## Calculated density, band gap and volume per atom for crystals that contain chlorine

This table holds density, band gap and volume per atom for 10 crystals that contain chlorine. The values come from LDA calculations run in GPAW.

| crystal | structure | density (g/cm³) | band gap (eV) | volume per atom (Å³) |
|---|---|---|---|---|
| Li4ClF3 | Pm-3m | 2.491 | 7.52 | 10.02 |
| Mg3ICl5 | P31m | 2.963 | 4.56 | 23.48 |
| Li6ZnCl8 | Fm-3m | 2.623 | 4.30 | 16.49 |
| K2ICl | C2/m | 3.005 | 3.80 | 33.23 |
| Sr2NCl | R-3m | 4.321 | 1.66 | 21.59 |
| LuBi2ClO4 | P4/mmm | 9.307 | 1.16 | 15.44 |
| AgCl | wurtzite | 4.952 | 0.81 | 24.03 |
| AgCl | zinc blende | 4.932 | 0.81 | 24.13 |
| Cs2InAgCl6 | Fm-3m | 4.403 | 0.60 | 26.45 |
| Cs2Sn2Br3Cl3 | Cm | 4.162 | 0.00 | 33.89 |

The band gap and the density tend to move in opposite directions: a larger band gap usually comes with a lower density. LuBi2ClO4 and Cs2Sn2Br3Cl3 go against this. The band gap is 1.16 eV for LuBi2ClO4 and 0.00 eV for Cs2Sn2Br3Cl3, while the density is 9.307 g/cm³ for LuBi2ClO4 and 4.162 g/cm³ for Cs2Sn2Br3Cl3, so LuBi2ClO4 has the higher density despite its larger band gap.